Films with (11-20) faces and their mean nearest-neighbour distance, surface energy and density of states near the Fermi level

I calculated the mean nearest-neighbour distance, surface energy and density of states near the Fermi level of 14 films with (11-20) faces with PBE, running GPAW, and set out the values in the table below.

```
crystal,crystal structure,film,mean nearest-neighbour distance (Å),surface energy (J/m²),DOS within 0.2 eV of the Fermi level (states/eV per atom)
MoSiC2(11-20),R3m,6.2 Å,1.89,1.84,0.35
TaSiC2(11-20),P3m1,6.4 Å,1.90,1.84,0.28
TaFeN2(11-20),P-6m2,7.4 Å,2.04,1.67,0.56
ZrMoN2(11-20),P-6m2,7.3 Å,2.06,1.29,0.44
TaVC2(11-20),R-3m,4.6 Å,2.09,3.26,0.62
WC(11-20),WC type,5.8 Å,2.10,3.77,0.60
TaNbC2(11-20),R-3m,7.9 Å,2.15,3.23,0.49
Be(11-20),hcp,10.2 Å,2.18,2.08,0.08
HfNbC2(11-20),R-3m,9.7 Å,2.18,3.32,0.38
Co2NiSi6(11-20),P-3m1,3.8 Å,2.30,1.50,0.52
CoNiSi4(11-20),R-3m,3.8 Å,2.30,1.45,0.51
CoNiSi2As2(11-20),R3m,8.2 Å,2.34,0.69,0.42
Ti2PBr(11-20),P-6m2,8.4 Å,2.48,1.11,0.78
In2SbP(11-20),R-3m,4.0 Å,2.64,0.35,0.29
```

No crystal in the table exceeds Ti2PBr(11-20) in density of states near the Fermi level (0.78 states/eV per atom), and none falls below Be(11-20) (0.08 states/eV per atom). The mean nearest-neighbour distance gives little indication of the density of states near the Fermi level here. The two do not appear to be related in any clear way.